# Electron–phonon coupling constant and Fermi velocity of crystals of three elements

The table lists the electron–phonon coupling constant and Fermi velocity of 9 crystals of three elements, calculated with PBEsol in the unnamed plane-wave code.

```
crystal	structure	electron–phonon coupling λ	mean Fermi velocity (×10⁵ m/s)
Ru2WMo	P4/mmm	0.917	5.3
NiPdSi2	Pmm2	0.322	6.3
TiTaC2	P4/mmm	0.476	6.9
NbAlC2	R-3m	0.509	6.8
LaHfN2	R-3m	0.435	7.2
Zr2PC	P-3m1	1.270	3.2
Al2CuAg	Pmm2	0.295	8.5
Hf2CN	P-3m1	0.489	5.5
InNiAu2	I-4m2	0.317	6.6
```

A larger electron–phonon coupling constant generally goes with a lower Fermi velocity, although not in every case. The tendency does not hold for TiTaC2 and NiPdSi2. Although TiTaC2 has a larger electron–phonon coupling constant, 0.476 compared with 0.322, its Fermi velocity of 6.9 ×10⁵ m/s is higher than the 6.3 ×10⁵ m/s of NiPdSi2. The Fermi velocity is highest for Al2CuAg and lowest for Zr2PC.